Calculated mean nearest-neighbour distance, transverse speed of sound and elastic constant C11 of crystals of space group P3m1

The table below lists the mean nearest-neighbour distance, transverse speed of sound and elastic constant C11 of 12 crystals of space group P3m1, which we calculate with PBEsol in VASP.

```
crystal	mean nearest-neighbour distance (Å)	transverse speed of sound (km/s)	C11 (GPa)
AlIn2Sb3	2.742	2.1	80.76
In2AuPd2	2.669	1.6	169.31
GaIn5SbP5	2.526	2.5	103.81
AlGaIn2As4	2.504	2.5	104.67
Mg3CdTeS3	2.500	2.1	75.04
Zn2CdSe3	2.469	2.0	92.82
MgZn5Se6	2.449	2.2	98.75
Zn4TeSeS2	2.386	2.4	106.58
Al5BAs6	2.361	3.2	129.05
AlGaIn2N4	1.993	3.4	256.13
Al3GaIn2N6	1.936	4.0	287.04
TiAlN2	1.922	4.8	331.95
```

The elastic constant C11 and the transverse speed of sound largely go together: a higher elastic constant C11 usually comes with a higher transverse speed of sound. Compared with GaIn5SbP5, In2AuPd2 has a higher elastic constant C11, 169.31 GPa against 103.81 GPa, but a transverse speed of sound that is lower, 1.6 km/s against 2.5 km/s.